Calculations with PW91 in SIESTA 5.4.2 were carried out for 6 crystals of space group P6/mmm, and the resulting elastic constant C12, density of states near the Fermi level and mean nearest-neighbour distance are collected below.

```
crystal,C12 (GPa),DOS within 0.2 eV of the Fermi level (states/eV per atom),mean nearest-neighbour distance (Å)
YGa2,55.42,0.4,2.690
SrGa2,21.40,0.4,2.847
LaGa2,40.91,0.5,2.790
Ti,89.50,1.0,2.707
Nb,137.24,1.0,2.677
Ta,178.43,1.0,2.721
```

Of the crystals listed, Ta has the highest elastic constant C12, at 178.43 GPa, and SrGa2 the lowest, at 21.40 GPa. Crystals with a higher elastic constant C12 tend to have a higher density of states near the Fermi level as well, though not without exceptions.

The tendency does not hold for YGa2 compared with LaGa2. With elastic constant C12 values of 55.42 GPa and 40.91 GPa, their densities of states near the Fermi level are 0.4 states/eV per atom and 0.5 states/eV per atom, so the density of states near the Fermi level of YGa2 is lower. A mean elastic constant C12 of 39.24 GPa is obtained for the 3 crystals that contain gallium, compared with 135.06 GPa for the rest.